# Density of states near the Fermi level, substitution energy, change in volume per atom and distance to the site's neighbours of selenium-doped crystals

The table below holds density of states near the Fermi level, substitution energy, change in volume per atom and distance to the site's neighbours for 6 selenium-doped crystals. All values were calculated with rev-vdW-DF2 using VASP.

| crystal | crystal structure | defect | DOS within 0.4 eV of the Fermi level (states/eV per atom) | substitution energy (eV) | change in volume (%) | mean distance to neighbours (Å) |
|---|---|---|---|---|---|---|
| CrAsBr | P3m1 | Se-doped, cell of 27 atoms | 0.566 | 0.65 | -3.513 | 2.41 |
| CrTe2 | P-3m1 | Se-doped, cell of 27 atoms | 0.496 | -0.44 | -1.231 | 2.46 |
| MoPI | P6_3mc | Se-doped, cell of 24 atoms | 0.267 | -1.04 | -1.123 | 2.56 |
| WMo3Te8 | Pm | Se-doped, cell of 24 atoms | 0.345 | -0.61 | -0.783 | 2.54 |
| NbW2SnS8 | P-6m2 | Se-doped, cell of 36 atoms | 0.255 | 0.55 | 0.653 | 2.60 |
| HfPtTe2S2 | Pm | Se-doped, cell of 24 atoms | 0.241 | 0.22 | 0.926 | 2.62 |

Of all entries, Se-doped CrAsBr has the highest substitution energy and Se-doped MoPI the lowest (0.65 eV and -1.04 eV). Checked density of states near the Fermi level against substitution energy: no clear connection in these data.

All defects are neutral, and defect energies are given for exchange of atoms with the pure elements.